Here you will find calculated values of the change in volume per atom, distance to the site's neighbours and density of states near the Fermi level for 11 point defects in crystals that contain ruthenium. The calculations were done with r2SCAN in the unnamed plane-wave code.

```
crystal      crystal structure                                                                defect  change in volume (%)  mean distance to neighbours (Å)  DOS within 0.4 eV of the Fermi level (states/eV per atom)
Ru3Mo                 P6_3/mmc                                                               16.7% V                 -0.61                            2.684                                                       1.00
MnRu2Sb                Heusler                                            Co-doped, cell of 32 atoms                 -0.46                            2.671                                                       0.57
NbRu3                   P4/mmm   Co-doped, −1.6% biaxial strain in the (001) plane, cell of 32 atoms                 -0.44                            2.685                                                       1.03
Ru                         hcp                                                               2.78% V                 -0.07                            2.667                                                       0.79
AlRu                 CsCl type                                            Ge-doped, cell of 32 atoms                  0.00                            2.554                                                       0.67
Al3Rh2Ru                P4/mmm                                            Zn-doped, cell of 24 atoms                  0.01                            2.589                                                       0.32
SrRuO3                    Imma                                             N-doped, cell of 30 atoms                  0.01                            1.783                                                       0.29
Pt3Ru2                    R-3m                                            Au-doped, cell of 35 atoms                  0.42                            2.809                                                       1.00
PtRu5                    P-6m2  Ag-doped, +1.5% biaxial strain in the (0001) plane, cell of 24 atoms                  0.53                            2.742                                                       1.02
Al6Ni3PtRu2             P4/mmm                                                              16.7% Ge                  1.45                            2.803                                                       0.40
Ru2B3                 P6_3/mmc                                                              4.17% Ga                  2.63                            2.048                                                       0.21
```

There is a tendency, with some exceptions, for the distance to the site's neighbours to be larger in crystals where the density of states near the Fermi level is higher. Ru3Mo with 16.7% V and Al6Ni3PtRu2 with 16.7% Ge go against this tendency. The density of states near the Fermi level of Ru3Mo with 16.7% V (1.00 states/eV per atom) is higher than that of Al6Ni3PtRu2 with 16.7% Ge (0.40 states/eV per atom), yet its distance to the site's neighbours (2.684 Å) is smaller than the distance to the site's neighbours of Al6Ni3PtRu2 with 16.7% Ge (2.803 Å).